Films that contain barium: surface energy and mean nearest-neighbour distance

Below are 18 films that contain barium. For each one, the table gives surface energy and mean nearest-neighbour distance. The values come from MACE-MPA-0 calculations in MACE 0.3.16.

```
crystal          crystal structure    film  surface energy (J/m²)  mean nearest-neighbour distance (Å)
Ba3Cd2As4(010)                C2/m   9.3 Å                  0.599                                 2.82
BaIrGe(100)                 P4/nmm  10.5 Å                  0.615                                 2.71
BaSi2(10-11)                P6/mmm  11.6 Å                  0.395                                 2.70
BaAgAs(11-20)             P6_3/mmc   4.5 Å                  0.646                                 2.84
BaPbO3(100)                 I4/mcm  12.0 Å                  0.671                                 2.27
BaSi(001)                     Cmcm  10.4 Å                  0.480                                 2.87
BaSb2O6(11-20)               P-31m   5.4 Å                  0.855                                 2.02
BaSrHf2O6(100)               I-42m  11.6 Å                  1.163                                 2.15
BaO(110)                 rock salt  11.7 Å                  0.636                                 2.55
BaRh2As2(101)               I4/mmm  11.5 Å                  0.732                                 2.62
BaSrHfTiO6(100)                I-4   5.7 Å                  0.823                                 2.04
BaCuO2(001)                   Cmcm   6.0 Å                  0.627                                 2.08
BaFe2As2(101)               I4/mmm   7.5 Å                  0.865                                 2.54
BaSrO2(11-20)                P-6m2   9.1 Å                  0.712                                 2.51
BaFeCoAs2(100)               I-4m2   7.8 Å                  0.907                                 2.51
BaB6(110)                    Pm-3m   9.0 Å                  1.859                                 1.91
Ba2Sn3O8(110)                 C2/m   5.7 Å                  0.761                                 2.13
BaSe(110)                rock salt   9.3 Å                  0.579                                 3.19
```

There is a tendency here. A higher surface energy mostly means a smaller mean nearest-neighbour distance. Compare BaFe2As2(101) with BaCuO2(001). BaFe2As2(101) has the higher surface energy: 0.865 J/m² against 0.627 J/m². Its mean nearest-neighbour distance is larger, though: 2.54 Å against 2.08 Å.